For 14 crystals of four elements, we calculated the densities with PBE, using the unnamed plane-wave code. The results are collected in the following table. No calculation is involved in the mean atomic mass. It is fixed by the formula.

| crystal | structure | mean atomic mass (u) | density (g/cm³) |
|---|---|---|---|
| Y2SiClF | P3m1 | 52 | 3.2 |
| Cu3Ag2RhIr6 | P1 | 139 | 15.9 |
| GaIn3SbN | P-6m2 | 92 | 4.1 |
| Zr2PdSi4Ge | I-42m | 59 | 5.9 |
| In8Ag5Pb2Sb | P1 | 125 | 8.1 |
| CaAlBrCl3 | Cmmm | 42 | 1.5 |
| La2AlCo2C | Immm | 72 | 6.3 |
| Na4SrCaSi2 | P-4m2 | 34 | 2.2 |
| Na4MgCo2O6 | P1 | 25 | 3.2 |
| InReSb2Te | P-4m2 | 134 | 7.9 |
| Nb3Te2HC4 | P-4m2 | 58 | 5.9 |
| CdSnBi2Te4 | I-42m | 145 | 7.9 |
| Yb2Be2SiS2 | Immm | 65 | 4.7 |
| ScIn3SbP | P4/mmm | 90 | 4.9 |

The highest density in the table belongs to Cu3Ag2RhIr6, with 15.9 g/cm³, and the lowest to CaAlBrCl3, with 1.5 g/cm³. In most cases, the crystal with the higher density also has the higher mean atomic mass. Zr2PdSi4Ge and GaIn3SbN go against this tendency. With a density of 5.9 g/cm³, Zr2PdSi4Ge is above GaIn3SbN (4.1 g/cm³), while the mean atomic mass of Zr2PdSi4Ge, 59 u, is lower than that of GaIn3SbN, 92 u. More room per atom makes GaIn3SbN the less dense of the two. Its volume per atom is 37.03 Å³, while that of Zr2PdSi4Ge is 16.60 Å³, and this more than offsets the heavier atoms of GaIn3SbN.

As a rule, PBE overestimates volumes slightly, and the densities end up slightly below measured values.